The lattice parameter b, bulk modulus, Young's modulus and lattice parameter a of crystals of space group Immm that contain carbon

Below are the lattice parameter b, bulk modulus, Young's modulus and lattice parameter a of 10 crystals of space group Immm that contain carbon. All values come from calculations with PET-MAD-S 1.6 in UPET.

```json
[
  {"crystal": "ZrHf4C5", "b (Å)": 4.66, "bulk modulus (GPa)": 215.00, "Young's modulus (GPa)": 407, "a (Å)": 3.29},
  {"crystal": "Hf4WC5", "b (Å)": 4.56, "bulk modulus (GPa)": 245.90, "Young's modulus (GPa)": 408, "a (Å)": 3.24},
  {"crystal": "Hf2TaC3", "b (Å)": 4.57, "bulk modulus (GPa)": 235.19, "Young's modulus (GPa)": 397, "a (Å)": 3.23},
  {"crystal": "TaNb2C3", "b (Å)": 4.48, "bulk modulus (GPa)": 230.36, "Young's modulus (GPa)": 317, "a (Å)": 3.17},
  {"crystal": "Nb2VC3", "b (Å)": 4.41, "bulk modulus (GPa)": 253.01, "Young's modulus (GPa)": 392, "a (Å)": 3.11},
  {"crystal": "Ta3V2C5", "b (Å)": 4.37, "bulk modulus (GPa)": 247.27, "Young's modulus (GPa)": 397, "a (Å)": 3.08},
  {"crystal": "NbV2C3", "b (Å)": 4.31, "bulk modulus (GPa)": 248.66, "Young's modulus (GPa)": 363, "a (Å)": 3.03},
  {"crystal": "Ti2VC3", "b (Å)": 4.28, "bulk modulus (GPa)": 238.41, "Young's modulus (GPa)": 400, "a (Å)": 3.03},
  {"crystal": "TaV2C3", "b (Å)": 4.29, "bulk modulus (GPa)": 237.52, "Young's modulus (GPa)": 332, "a (Å)": 3.02},
  {"crystal": "TiV2C3", "b (Å)": 4.21, "bulk modulus (GPa)": 232.94, "Young's modulus (GPa)": 402, "a (Å)": 2.97}
]
```

On the whole, the lattice parameter a and the lattice parameter b rise together: where the lattice parameter a is larger, the lattice parameter b is mostly larger too. The trend does not hold for Hf4WC5 and Hf2TaC3. Although Hf4WC5 has the larger lattice parameter a, 3.24 Å compared with 3.23 Å, its lattice parameter b of 4.56 Å is smaller than that of Hf2TaC3, 4.57 Å.